Table of formation energy and band gap, crystals that contain oxygen

Below are 8 crystals that contain oxygen with their formation energy and band gap. Each value was computed in the unnamed code at the PBEsol level.

| crystal | formation energy (eV/atom) | band gap (eV) |
|---|---|---|
| BaSr4Ta2Nb2O15 (P3m1) | -3.0672 | 3.14 |
| BaSr3Nb2Al2O12 (I4mm) | -3.0350 | 0.51 |
| Sr3ZrIrO7 (I4mm) | -2.5411 | 0.00 |
| ZnAl3GaCdO8 (R3m) | -2.3799 | 2.84 |
| BaNiO3 (P6_3mc) | -1.7806 | 1.06 |
| ScCd2SbO6 (Fm-3m) | -1.6296 | 0.00 |
| SrZnOsO4 (I4mm) | -1.4082 | 0.00 |
| LiZn2O3 (C2/c) | -1.3673 | 0.00 |

A higher formation energy usually goes with a smaller band gap in this table. Not all pairs follow the trend. ZnAl3GaCdO8 has a higher formation energy than BaSr3Nb2Al2O12 (-2.3799 eV/atom vs. -3.0350 eV/atom). Its band gap is larger, though: 2.84 eV vs. 0.51 eV. One more exception concerns BaNiO3 and Sr3ZrIrO7. The formation energy is -1.7806 eV/atom for BaNiO3 and -2.5411 eV/atom for Sr3ZrIrO7, so it is higher for BaNiO3. The band gap is 1.06 eV for BaNiO3 and 0.00 eV for Sr3ZrIrO7. So BaNiO3 has the larger band gap here as well. The formation energy hardly separates BaSr4Ta2Nb2O15 (-3.0672 eV/atom) from BaSr3Nb2Al2O12 (-3.0350 eV/atom). The band gap does, at 3.14 eV and 0.51 eV. Whether each crystal can be made is not known from these calculations. Some are paper structures only.